This table lists the electron affinity, ionisation energy and band gap of 9 films with (001) faces that contain sulfur. All values were calculated with LAK in VASP. The crystal structures were relaxed beforehand with a different method, PBEsol.

| crystal | crystal structure | film | electron affinity (eV) | ionisation energy (eV) | band gap (eV) |
|---|---|---|---|---|---|
| PbS(001) | rock salt | 5.9 Å | 2.42 | 4.526 | 2.1 |
| Sr3Pb2S5(001) | – | 15 Å, Pb at the surface | 3.01 | 4.768 | 1.8 |
| SrS(001) | – | 15 Å, Sr at the surface | 1.81 | 4.873 | 3.1 |
| BaSeS3(001) | P2_1/m | 13.6 Å | 3.65 | 5.258 | 1.6 |
| CdS(001) | rock salt | 13.6 Å | 4.53 | 5.377 | 0.8 |
| SnS2(001) | Fd-3m | 10.3 Å | 4.85 | 6.264 | 1.4 |
| Sr3Cd2S5(001) | – | 15 Å, Cd at the surface | 5.20 | 6.327 | 1.1 |
| Ge3Sn3S4O8(001) | – | 8 Å, S at the surface | 5.63 | 6.647 | 1.0 |
| Sr3Zn2S5(001) | – | 15 Å, Zn at the surface | 6.04 | 6.847 | 0.8 |

Compare the electron affinity with the ionisation energy. On the whole, a larger electron affinity comes with a higher ionisation energy. Compare PbS(001) with SrS(001). The electron affinity is 2.42 eV for PbS(001) and 1.81 eV for SrS(001). By the tendency, you would expect the opposite of what we find: the ionisation energy of PbS(001) is lower, 4.526 eV against 4.873 eV.